Here 9 films with (100) faces that contain oxygen are listed with ionisation energy, minimum direct gap and electron affinity. These values were calculated in VASP 6.6.1 with PBE. The structures used here come from an earlier relaxation with PBEsol.

| crystal | crystal structure | film | ionisation energy (eV) | minimum direct gap (eV) | electron affinity (eV) |
|---|---|---|---|---|---|
| TiSiO4(100) | Cmmm | 9.4 Å | 7.45 | 0.729 | 6.7 |
| RbNaLi2O2(100) | Pmn2_1 | 5.2 Å | 2.70 | 1.365 | 1.3 |
| LaNbSi2O8(100) | I-4m2 | 3.4 Å | 6.68 | 1.396 | 5.3 |
| GaInO3(100) | C2/m | 19.0 Å | 6.63 | 1.853 | 4.8 |
| HgSO4(100) | Pmn2_1 | 16.4 Å | 7.56 | 1.972 | 6.0 |
| MgSiO3(100) | C2/m | 20.7 Å | 6.48 | 3.326 | 3.2 |
| ZrO2(100) | P4_2/nmc | 3.6 Å | 6.11 | 3.659 | 2.5 |
| ZrTiO4(100) | Pmn2_1 | 7.8 Å | 7.33 | 3.847 | 3.5 |
| SiO2(100) | rutile | 6.3 Å | 8.73 | 4.728 | 4.0 |

The table shows a tendency. As the ionisation energy grows, the electron affinity mostly grows as well. Compare ZrTiO4(100) with GaInO3(100). The ionisation energy of ZrTiO4(100) is higher: 7.33 eV against 6.63 eV. The electron affinity of ZrTiO4(100) is smaller: 3.5 eV against 4.8 eV. The ionisation energy is highest for SiO2(100) (8.73 eV). It is lowest for RbNaLi2O2(100) (2.70 eV).